### Results for crystals of space group Cmmm: Debye temperature, Poisson's ratio, longitudinal speed of sound and mean nearest-neighbour distance

In this table you will find 12 crystals of space group Cmmm. I computed their Debye temperature, Poisson's ratio, longitudinal speed of sound and mean nearest-neighbour distance with r2SCAN, running the unnamed code.

```
crystal,elastic Debye temperature (K),Poisson's ratio,longitudinal speed of sound (km/s),mean nearest-neighbour distance (Å)
In3Pb,87,0.4427,2.42,3.29
TaIrO4,354,0.3981,5.73,2.00
MgZnO2,431,0.3697,6.52,1.95
Ti6CoNi2W3,343,0.3525,5.25,2.64
LuWO4,431,0.3207,5.84,1.99
ScWO4,539,0.3142,7.03,1.97
TiSnO4,650,0.2882,8.04,1.98
ZrGeO4,670,0.2849,8.22,1.94
CoIr2Sn3,332,0.2826,4.83,2.66
HfGeO4,587,0.2791,7.11,1.93
SiGeO4,945,0.2337,9.93,1.80
NbWSi4,646,0.1713,7.54,2.65
```

Where the mean nearest-neighbour distance is larger, the longitudinal speed of sound is mostly lower. I would point to NbWSi4 and MgZnO2 as a case that goes against this. Although NbWSi4 has the larger mean nearest-neighbour distance (2.65 Å, compared with 1.95 Å), its longitudinal speed of sound (7.54 km/s) is higher than that of MgZnO2 (6.52 km/s). At one end of the range in mean nearest-neighbour distance stands In3Pb with 3.29 Å, at the other SiGeO4 with 1.80 Å.